### Calculated volume per atom and elastic constant C12 of crystals of space group P3m1

Calculations with MACE-MPA-0, carried out in MACE, yielded the volume per atom and elastic constant C12 of the 19 crystals of space group P3m1 shown in the table.

| crystal | volume per atom (Å³) | C12 (GPa) |
|---|---|---|
| MgZn4CoO6 | 12.34 | 109.9 |
| TiCo6Si3Ge3 | 12.51 | 116.1 |
| MnZnO2 | 13.24 | 94.4 |
| Hg2SiGeN4 | 13.37 | 73.5 |
| TaNbC | 13.90 | 166.0 |
| CoCuAu | 14.04 | 128.6 |
| InNiCu | 14.62 | 98.6 |
| NiIrRuSi6 | 14.82 | 146.4 |
| Ni2Pt2IrSi4 | 15.01 | 145.6 |
| GaB3As4 | 15.86 | 61.4 |
| NbGeSnC | 18.51 | 80.9 |
| TiMnBiAs | 20.08 | 39.8 |
| ZnGeAsP | 21.99 | 55.1 |
| AlIn3P3N | 22.03 | 62.9 |
| SiGe11 | 23.09 | 46.2 |
| MgCd3S4 | 25.50 | 46.2 |
| Zn4Hg4Te3SeS4 | 27.59 | 35.3 |
| In2AsP | 28.08 | 49.7 |
| CdPbTeSe | 37.96 | 19.5 |

Values of elastic constant C12 extend from 19.5 GPa, calculated for CdPbTeSe, up to 166.0 GPa, calculated for TaNbC. Crystals with a larger volume per atom tend to have a lower elastic constant C12. The tendency is not followed by NiIrRuSi6 and MnZnO2. Although the volume per atom of NiIrRuSi6 is larger (14.82 Å³ against 13.24 Å³), its elastic constant C12 is higher than that of MnZnO2 (146.4 GPa against 94.4 GPa). A further exception is formed by Ni2Pt2IrSi4 and Hg2SiGeN4: Ni2Pt2IrSi4 has the larger volume per atom of the two (15.01 Å³ against 13.37 Å³), yet its elastic constant C12 is higher than that of Hg2SiGeN4 (145.6 GPa against 73.5 GPa).